Calculated volume per atom, Fermi velocity and density of states near the Fermi level of crystals with the bcc structure

The table below lists the volume per atom, Fermi velocity and density of states near the Fermi level of 7 crystals with the bcc structure, calculated with revPBE in SIESTA.

```
crystal  volume per atom (Å³)  mean Fermi velocity (×10⁵ m/s)  DOS within 0.2 eV of the Fermi level (states/eV per atom)
Ag                       18.7                          14.042                                                        0.3
Mg                       23.3                          11.598                                                        0.4
Au                       18.6                          13.889                                                        0.3
Na                       38.4                          11.017                                                        0.5
V                        13.8                           3.818                                                        1.8
Sc                       25.4                           2.230                                                        2.6
Li                       20.8                           8.508                                                        0.5
```

The data indicate an inverse tendency: where the density of states near the Fermi level is higher, the Fermi velocity is mostly lower.